Results for crystals of space group P-3m1 that contain selenium: minimum direct gaps

Calculations with HSE06 in VASP 6.6.1 gave the minimum direct gaps shown below for 12 crystals of space group P-3m1 that contain selenium. Structures: relaxed in advance with PBE+D3(BJ), not with the method used for these values. Unlike the other columns, the mean atomic mass is fixed by the formula alone.

| crystal | mean atomic mass (u) | minimum direct gap (eV) |
|---|---|---|
| Sn2Se3S | 84.4 | 1.453 |
| WSeS | 98.3 | 2.244 |
| Sn3Se2S4 | 71.4 | 1.892 |
| ZrHf2Se6 | 102.4 | 1.742 |
| GeSn3Se6S2 | 80.6 | 1.080 |
| Sn3Se4S2 | 81.8 | 1.547 |
| Bi2SeS2 | 112.2 | 1.362 |
| SiSn3Se8 | 84.7 | 1.351 |
| Ga2TeSe | 86.5 | 1.147 |
| ZrHfSe4 | 97.6 | 1.709 |
| Hf3Se2S4 | 91.3 | 1.733 |
| ZrSeS | 67.4 | 1.922 |

No clear relation between the mean atomic mass and the minimum direct gap is apparent in these data. The extremes of minimum direct gap are 2.244 eV for WSeS and 1.080 eV for GeSn3Se6S2. With a mean atomic mass of 80.6 u for GeSn3Se6S2 and 81.8 u for Sn3Se4S2, the two are almost equal in mean atomic mass. Their minimum direct gap, at 1.080 eV and 1.547 eV, is not.